Calculated density of states near the Fermi level and work function of films that contain aluminium

I calculated the density of states near the Fermi level and work function of 12 films that contain aluminium with r2SCAN+rVV10, running VASP, and set out the values in the table below. Before these calculations, I relaxed the structures with a different method, PBEsol.

| crystal | crystal structure | film | DOS within 0.2 eV of the Fermi level (states/eV per atom) | work function (eV) |
|---|---|---|---|---|
| Al4CuPt(110) | Cmme | 4.4 Å | 0.3 | 4.5 |
| Al2Ni(100) | – | 8 Å, Al at the surface | 0.3 | 4.7 |
| Al3Ga5In2Au5(110) | – | 11 Å, In at the surface | 0.3 | 4.4 |
| SrAl4(100) | – | 11 Å, Al at the surface | 0.3 | 3.8 |
| Al6Ni5Cu(010) | Cmmm | 6.1 Å | 0.5 | 4.8 |
| Al2NiAg(11-20) | R-3m | 7.0 Å | 0.6 | 4.5 |
| NbAl(010) | Cmmm | 6.4 Å | 0.6 | 4.2 |
| AlMoB(001) | Cmcm | 6.2 Å | 0.6 | 4.5 |
| Al4Ni3Pt(110) | P4/mmm | 4.1 Å | 0.6 | 4.9 |
| NbAlRu2(110) | Heusler | 4.3 Å | 0.7 | 4.6 |
| TiAlCoCu(110) | P4mm | 4.0 Å | 0.8 | 4.4 |
| Ba3Al2Si2(100) | Immm | 8.5 Å | 0.8 | 2.8 |

Of the crystals in the table, Al4Ni3Pt(110) has the largest work function, 4.9 eV, and Ba3Al2Si2(100) the smallest, 2.8 eV. For these crystals, work function and density of states near the Fermi level seem to vary independently of one another. Averaged over the 4 crystals that contain nickel, the work function is 4.7 eV. For the remaining crystals the mean is 4.2 eV.